## Calculated band gap, effective electron mass and effective hole mass of crystals that contain tin

The table below collects the band gap, effective electron mass and effective hole mass for 11 crystals that contain tin. Every value comes from a rev-vdW-DF2 calculation carried out in Quantum ESPRESSO 7.5.

```
crystal            band gap (eV)  electron mass (mₑ)  hole mass (mₑ)
CaSnI2F2 (P4mm)            2.062                0.42             1.0
NbSn2BiO6 (R3)             1.997                1.18             0.7
SrSnI2Br2 (R3m)            1.993                0.41             2.1
Sn5O6 (P2_1/c)             1.764                0.68             0.8
BaSnO2 (P4/nmm)            1.688                0.87             1.8
GeSn3O4 (P2_1)             1.455                0.37             1.2
TaSn2SbO6 (Amm2)           1.270                0.41             0.7
SiSnS2F2 (Pmn2_1)          1.151                0.92             1.2
GeSnS2 (Cc)                1.028                0.25             0.4
HfSn2SeS5 (P3m1)           0.585                0.47             0.6
Mg2CdSnO4 (Pm)             0.558                0.64             0.6
```

In this table, the band gap and the effective electron mass show no clear relation to each other. The effective electron mass is largest for NbSn2BiO6, with 1.18 mₑ, and smallest for GeSnS2, with 0.25 mₑ.